**Point defects in crystals that contain silicon: distance to the site's neighbours and change in volume per atom**

The table below lists distance to the site's neighbours and change in volume per atom for 13 point defects in crystals that contain silicon. All values were calculated with PBEsol in VASP.

```json
[
  {"crystal": "Si7SnC8", "crystal structure": "R3m", "defect": "12.5% B", "mean distance to neighbours (Å)": 2.0034, "change in volume (%)": 2.354},
  {"crystal": "Ti3PdSi4", "crystal structure": "Pm", "defect": "6.25% Bi", "mean distance to neighbours (Å)": 2.8294, "change in volume (%)": 3.899},
  {"crystal": "TiMoSi2", "crystal structure": "Pmn2_1", "defect": "25% Zr", "mean distance to neighbours (Å)": 2.6923, "change in volume (%)": 2.701},
  {"crystal": "Ni6SiGe", "crystal structure": "P4/mmm", "defect": "4.17% Al", "mean distance to neighbours (Å)": 2.4833, "change in volume (%)": 1.058},
  {"crystal": "CsLaSi4", "crystal structure": "C222_1", "defect": "12.5% K", "mean distance to neighbours (Å)": 3.6793, "change in volume (%)": -0.580},
  {"crystal": "SnSiO4", "crystal structure": "P2_1", "defect": "6.25% F", "mean distance to neighbours (Å)": 1.9154, "change in volume (%)": 3.540},
  {"crystal": "Si5Sn", "crystal structure": "Imm2", "defect": "4% Al", "mean distance to neighbours (Å)": 2.4376, "change in volume (%)": 0.837},
  {"crystal": "NbSiC2", "crystal structure": "P3m1", "defect": "N-doped, cell of 36 atoms", "mean distance to neighbours (Å)": 1.9594, "change in volume (%)": -0.495},
  {"crystal": "NiSi", "crystal structure": "P2_13", "defect": "12.5% Ge", "mean distance to neighbours (Å)": 2.4564, "change in volume (%)": 1.681},
  {"crystal": "CoNiMoSi3", "crystal structure": "R3m", "defect": "25% Fe", "mean distance to neighbours (Å)": 2.3329, "change in volume (%)": 0.166},
  {"crystal": "NiWSi", "crystal structure": "Amm2", "defect": "8.33% Au", "mean distance to neighbours (Å)": 2.4736, "change in volume (%)": 2.036},
  {"crystal": "CoSi", "crystal structure": "P2_13", "defect": "Pd-doped, cell of 32 atoms", "mean distance to neighbours (Å)": 2.5795, "change in volume (%)": 1.853},
  {"crystal": "Hf5SiN8", "crystal structure": "F-43m", "defect": "20% Al", "mean distance to neighbours (Å)": 2.1228, "change in volume (%)": -4.035}
]
```

There is no clear trend between the change in volume per atom and the distance to the site's neighbours here. The distance to the site's neighbours ranges from 1.9154 Å for SnSiO4 with 6.25% F to 3.6793 Å for CsLaSi4 with 12.5% K.